**Computed minimum direct gap, mean nearest-neighbour distance and formation energy for a set of crystals of space group Cm that contain selenium**

Below are 10 crystals of space group Cm that contain selenium. For each one, unnamed-code calculations at the r2SCAN+rVV10 level give the minimum direct gap, mean nearest-neighbour distance and formation energy shown.

```
crystal      minimum direct gap (eV)  mean nearest-neighbour distance (Å)  formation energy (eV/atom)
MoSeS                            1.5                                2.442                      -0.909
W2Mo2TeSe7                       1.3                                2.542                      -0.615
In2SeS                           1.0                                2.555                      -0.700
WMoTeSe3                         1.2                                2.560                      -0.549
ZrTiSnSe6                        0.7                                2.608                      -1.066
In6Se5S                          0.9                                2.614                      -0.669
W3Te5Se                          1.1                                2.639                      -0.158
BiSb3Te2Se4                      0.5                                2.889                      -0.264
Ge2Sb4Te7Se                      0.3                                2.943                      -0.116
BiSb5Te6Se3                      0.2                                2.985                      -0.221
```

The minimum direct gap and the mean nearest-neighbour distance mostly move in opposite directions: where the minimum direct gap is larger, the mean nearest-neighbour distance is usually smaller. Compare W3Te5Se and ZrTiSnSe6: the minimum direct gap is 1.1 eV for W3Te5Se and 0.7 eV for ZrTiSnSe6, while the mean nearest-neighbour distance is 2.639 Å and 2.608 Å. So W3Te5Se has the larger minimum direct gap but a larger mean nearest-neighbour distance. Of all entries, BiSb5Te6Se3 shows the largest mean nearest-neighbour distance (2.985 Å) and MoSeS the smallest (2.442 Å).